Volume per atom and density of crystals that contain mercury

The table lists the volume per atom and density of 14 crystals that contain mercury, calculated with WC in GPAW. Mean atomic masses are given for reference. They follow from the chemical formulas and are not results of the calculations.

| crystal | volume per atom (Å³) | mean atomic mass (u) | density (g/cm³) |
|---|---|---|---|
| HgAs2O6 (P-31m) | 11.647 | 49.6 | 7.1 |
| HgO (CsCl type) | 13.155 | 108.3 | 13.7 |
| Hg2C (antifluorite) | 17.686 | 137.7 | 12.9 |
| RbHgF3 (cubic perovskite) | 18.825 | 68.6 | 6.1 |
| Hg2SnS3 (P-3m1) | 21.314 | 102.7 | 8.0 |
| Hg2O (Pn-3m) | 22.680 | 139.1 | 10.2 |
| YHg (CsCl type) | 24.778 | 144.7 | 9.7 |
| Hg2TeS (P3m1) | 30.014 | 140.2 | 7.8 |
| BeCd2HgTe4 (Pmm2) | 30.694 | 118.1 | 6.4 |
| HgZnTe2 (P-4m2) | 30.960 | 130.3 | 7.0 |
| Hg2TeSe (P3m1) | 31.892 | 151.9 | 7.9 |
| BaHgTe2 (R-3m) | 34.494 | 148.3 | 7.1 |
| K2Hg2BiSb (P-6m2) | 35.246 | 135.0 | 6.4 |
| HgPbTe2 (P6_3mc) | 39.693 | 165.7 | 6.9 |

Of the crystals in the table, HgPbTe2 has the largest volume per atom at 39.693 Å³, and HgAs2O6 has the smallest, at 11.647 Å³. As a rule, the crystals with the larger volume per atom are also those whose mean atomic mass is higher.

K2Hg2BiSb and YHg go against this tendency. The volume per atom of K2Hg2BiSb is larger (35.246 Å³ against 24.778 Å³), while its mean atomic mass is lower: 135.0 u against 144.7 u. Grouping the table shows a mean volume per atom of 15.827 Å³ among the 3 crystals that contain oxygen and of 28.691 Å³ among the remainder.